The table below lists the mean nearest-neighbour distance and density of 13 crystals of space group Cmme, as calculated with r2SCAN in GPAW. Unlike the other columns, the mean atomic mass was not calculated but derived from the formula.

| crystal | mean nearest-neighbour distance (Å) | density (g/cm³) | mean atomic mass (u) |
|---|---|---|---|
| TaW | 2.740 | 17.89 | 182.39 |
| W2Mo | 2.734 | 16.16 | 154.54 |
| NbW | 2.748 | 13.63 | 138.37 |
| InAuO | 2.142 | 8.92 | 109.26 |
| ScGeSbTe4 | 2.964 | 5.84 | 107.11 |
| AgMo | 2.687 | 10.23 | 101.91 |
| NbMo | 2.729 | 9.36 | 94.43 |
| TiMo | 2.671 | 7.35 | 71.91 |
| WMoSi4 | 2.589 | 8.07 | 65.36 |
| HfMoSi4 | 2.612 | 7.24 | 64.46 |
| CuAgO | 1.925 | 6.84 | 62.47 |
| Al2CuRu | 2.543 | 6.84 | 54.64 |
| NbMoSi4 | 2.633 | 5.94 | 50.20 |

The table shows a tendency for density and mean atomic mass to increase together, though not without exceptions. One departure from the trend concerns WMoSi4 and ScGeSbTe4. With a density of 8.07 g/cm³, WMoSi4 lies above ScGeSbTe4 at 5.84 g/cm³, but its mean atomic mass, 65.36 u, is lower than that of ScGeSbTe4, 107.11 u. Its heavier atoms notwithstanding, ScGeSbTe4 is less dense than WMoSi4. The explanation lies in the volume per atom, which is 30.45 Å³ for ScGeSbTe4 and 13.46 Å³ for WMoSi4.